**Crystals of space group P-3m1: volume per atom and density**

For 15 crystals of space group P-3m1, we calculated the volume per atom and density with PBEsol as implemented in VASP.

\begin{tabular}{lrr}
\hline
crystal & volume per atom (Å³) & density (g/cm³) \\
\hline
ZrHf5N6 & 11.4 & 12.96 \\
InAu3Bi4 & 26.4 & 12.12 \\
CoAu5Sn6 & 21.2 & 11.44 \\
Ti2W2SiC3 & 11.3 & 9.69 \\
LuYO3 & 12.7 & 8.15 \\
Cd5HgSe6 & 22.5 & 7.60 \\
Al3NiRu2 & 12.7 & 7.47 \\
Ag2AuCl3 & 20.2 & 7.12 \\
Cs3CdPb2F9 & 20.7 & 5.87 \\
La2CeH9 & 10.1 & 5.83 \\
Cs2HfCdBr6 & 33.2 & 5.18 \\
Ce2ZrS6 & 21.5 & 4.85 \\
Sc3C2Br & 15.4 & 4.30 \\
Sr2ZrSnS6 & 23.8 & 4.02 \\
BaCa2F6 & 15.4 & 3.97 \\
\hline
\end{tabular}

Of all crystals listed, Cs2HfCdBr6 has the largest volume per atom (33.2 Å³), while La2CeH9 has the smallest volume per atom (10.1 Å³). The data give no clear sign that the density depends on the volume per atom. We compute the density from the mean atomic mass and the volume per atom. The mass in u is divided by the volume in Å³. The quotient, multiplied by 1.6605, is the density in g/cm³.